Below you'll find 20 crystals of space group R-3c with their volume per atom and density. These are calculated values. The method was PET-MAD-S 1.6, run in UPET. The mean atomic mass column comes straight from the formula, not from any calculation.

| crystal | volume per atom (Å³) | density (g/cm³) | mean atomic mass (u) |
|---|---|---|---|
| K6Br4O | 32.7 | 2.6 | 51.8 |
| AlF3 | 10.7 | 3.3 | 21.0 |
| SrCO3 | 14.4 | 3.4 | 29.5 |
| VAl5 | 14.9 | 3.4 | 31.0 |
| Sc2O3 | 11.7 | 3.9 | 27.6 |
| SO3 | 7.6 | 4.4 | 20.0 |
| Al2Se3 | 20.6 | 4.7 | 58.2 |
| NaMoO3 | 11.4 | 4.9 | 33.4 |
| InF3 | 14.5 | 4.9 | 43.0 |
| GaBO3 | 8.6 | 5.0 | 25.7 |
| CdCO3 | 11.5 | 5.0 | 34.5 |
| YAlSe3 | 22.9 | 5.1 | 70.6 |
| Y2O3 | 14.6 | 5.1 | 45.2 |
| La2O3 | 17.5 | 6.2 | 65.2 |
| Sr3MgPtO6 | 13.5 | 6.4 | 52.6 |
| AlBiSe3 | 23.8 | 6.6 | 94.6 |
| LiTaO3 | 10.6 | 7.4 | 47.2 |
| LaCoO3 | 11.0 | 7.4 | 49.2 |
| LuWAs3 | 20.9 | 9.3 | 116.7 |
| CuAu2Sn3 | 21.6 | 10.4 | 135.6 |

- The density ranges from 2.6 g/cm³ for K6Br4O to 10.4 g/cm³ for CuAu2Sn3.
- Crystals with a higher mean atomic mass mostly have a higher density as well. It is a tendency, not a strict rule.
- Against this, K6Br4O has a higher mean atomic mass than GaBO3 (51.8 u against 25.7 u). Its density, 2.6 g/cm³, is lower than that of GaBO3, 5.0 g/cm³.
- The lower density of K6Br4O comes from how much room its atoms take. Its volume per atom is 32.7 Å³, compared with 8.6 Å³ for GaBO3. This holds even though its atoms are heavier. Density is mean atomic mass divided by volume per atom, and here the volume ratio is larger than the mass ratio.
- Al2Se3 and Y2O3 form a further exception. Al2Se3 has 58.2 u for its mean atomic mass and Y2O3 has 45.2 u, so the mean atomic mass of Al2Se3 is higher. Even so, Al2Se3 has a density of 4.7 g/cm³, which is lower than the 5.1 g/cm³ of Y2O3.
- Al2Se3 has the heavier atoms, yet it is the less dense of the two. Its atoms take up more room. The volume per atom is 20.6 Å³ for Al2Se3 and 14.6 Å³ for Y2O3. Density is mean atomic mass over volume per atom, so the larger volume decides it.
- K6Br4O has a mean atomic mass of 51.8 u and Sr3MgPtO6 one of 52.6 u, nearly the same. The density is 2.6 g/cm³ for K6Br4O but 6.4 g/cm³ for Sr3MgPtO6.
- Moving one element down its group, we get Sc2O3 3.9 g/cm³, Y2O3 5.1 g/cm³, La2O3 6.2 g/cm³. The density is higher at each step.